The density of states near the Fermi level and mean nearest-neighbour distance shown in the table for 15 crystals of space group P-4m2 are not measured but computed, using PBEsol as implemented in GPAW 26.7.0. The column for mean atomic mass stands apart from the rest, because it is determined by the formula rather than obtained from the calculations.

| crystal | DOS within 0.2 eV of the Fermi level (states/eV per atom) | mean atomic mass (u) | mean nearest-neighbour distance (Å) |
|---|---|---|---|
| NbSi3C4 | 0.3 | 28.2 | 1.92 |
| HfNbO4 | 0.6 | 55.9 | 2.06 |
| NbSbO4 | 0.2 | 46.4 | 2.11 |
| ZrSiGe2 | 0.6 | 66.1 | 2.47 |
| Ti2ZnCuSi4 | 0.2 | 42.1 | 2.52 |
| HfSiSe4 | 0.2 | 87.1 | 2.53 |
| Li2NbSe2 | 0.7 | 52.9 | 2.55 |
| Y3Si2F | 0.8 | 57.0 | 2.59 |
| TiTaCo3Ru3 | 1.2 | 88.6 | 2.61 |
| Nb2Co3Ru3 | 1.1 | 83.2 | 2.61 |
| SiSn2Pb | 0.1 | 118.2 | 2.70 |
| SiPb3 | 0.2 | 162.4 | 2.78 |
| Al3Ga3Ag2 | 0.4 | 63.2 | 2.83 |
| HfAlTlBi2 | 0.7 | 165.6 | 2.98 |
| La2AgAuSb4 | 0.3 | 133.7 | 3.00 |

If we order the crystals by mean atomic mass, we see that those with a higher mean atomic mass mostly also have a larger mean nearest-neighbour distance, though not in every case. Compare TiTaCo3Ru3 with Al3Ga3Ag2: TiTaCo3Ru3 has the higher mean atomic mass, 88.6 u against 63.2 u, while its mean nearest-neighbour distance of 2.61 Å is smaller than the 2.83 Å of Al3Ga3Ag2. Although HfNbO4 and Y3Si2F hardly differ in mean atomic mass (55.9 u and 57.0 u), they are clearly apart in mean nearest-neighbour distance, the values being 2.06 Å for HfNbO4 and 2.59 Å for Y3Si2F. A calculation of this sort does not establish that a crystal can be made, and some of the crystals considered here exist only on paper.